## A computational survey of Fermi velocities in crystals of space group P4/mmm

For 17 crystals of space group P4/mmm, the Fermi velocities were determined by calculation. The method was SCAN and the code was GPAW. Structural relaxation was carried out beforehand at the PBEsol level. The column for mean atomic mass is taken from the formula and is not a result of the calculations.

<table>
<tr><th>crystal</th><th>mean atomic mass (u)</th><th>mean Fermi velocity (×10⁵ m/s)</th></tr>
<tr><td>Ga2FeAu</td><td>98.1</td><td>4.8</td></tr>
<tr><td>AlIrMo2</td><td>102.8</td><td>3.1</td></tr>
<tr><td>Fe2CoPd</td><td>69.3</td><td>5.2</td></tr>
<tr><td>CuIr</td><td>127.9</td><td>3.7</td></tr>
<tr><td>TiGa</td><td>58.8</td><td>4.9</td></tr>
<tr><td>AlRh2Ir</td><td>106.3</td><td>4.5</td></tr>
<tr><td>ZrVC2</td><td>41.5</td><td>4.3</td></tr>
<tr><td>AgAu</td><td>152.4</td><td>12.6</td></tr>
<tr><td>NaBi</td><td>116.0</td><td>10.8</td></tr>
<tr><td>CoSi</td><td>43.5</td><td>3.7</td></tr>
<tr><td>NiCu</td><td>61.1</td><td>3.3</td></tr>
<tr><td>Ga2FePt</td><td>97.6</td><td>5.8</td></tr>
<tr><td>FePd</td><td>81.1</td><td>5.5</td></tr>
<tr><td>CoPt</td><td>127.0</td><td>4.7</td></tr>
<tr><td>CoAg</td><td>83.4</td><td>6.2</td></tr>
<tr><td>AlCo2Ir</td><td>84.3</td><td>3.3</td></tr>
<tr><td>ZrTaC2</td><td>74.0</td><td>8.1</td></tr>
</table>

The data provide no clear evidence of a correlation between the Fermi velocity and the mean atomic mass.